Table of electron affinity, ionisation energy and minimum direct gap for films that contain oxygen

For 6 films that contain oxygen, the electron affinity, ionisation energy and minimum direct gap were calculated with HSE12 using VASP. The results are given in the table below. Before the properties were calculated, each structure had been relaxed at the HSE06 level.

```
crystal          crystal structure    film  electron affinity (eV)  ionisation energy (eV)  minimum direct gap (eV)
HfO2(110)                   P2_1/c   7.2 Å                    1.52                   7.346                    5.839
GaHO2(010)                    Pnma   5.9 Å                    3.54                   8.833                    5.301
SrO2(100)                     Cmcm   5.2 Å                    0.97                   5.318                    4.353
Li3AlGa2O6(010)                 Cm  13.8 Å                    3.48                   7.259                    3.777
TaNO(110)                   P2_1/c  10.5 Å                    2.95                   6.210                    3.262
SnO2(101)                   rutile   5.3 Å                    5.89                   8.761                    2.873
```

On the whole, the ionisation energy and the electron affinity rose together: crystals whose ionisation energy was higher mostly also had a larger electron affinity. An exception was HfO2(110), whose ionisation energy of 7.346 eV exceeded the 7.259 eV of Li3AlGa2O6(010), while its electron affinity of 1.52 eV was smaller than the 3.48 eV of Li3AlGa2O6(010). For GaHO2(010) and SnO2(101), the ionisation energy was almost equal, 8.833 eV versus 8.761 eV, while the electron affinity was 3.54 eV for GaHO2(010) and 5.89 eV for SnO2(101). Of the crystals in the table, GaHO2(010) had the highest ionisation energy (8.833 eV) and SrO2(100) the lowest ionisation energy (5.318 eV).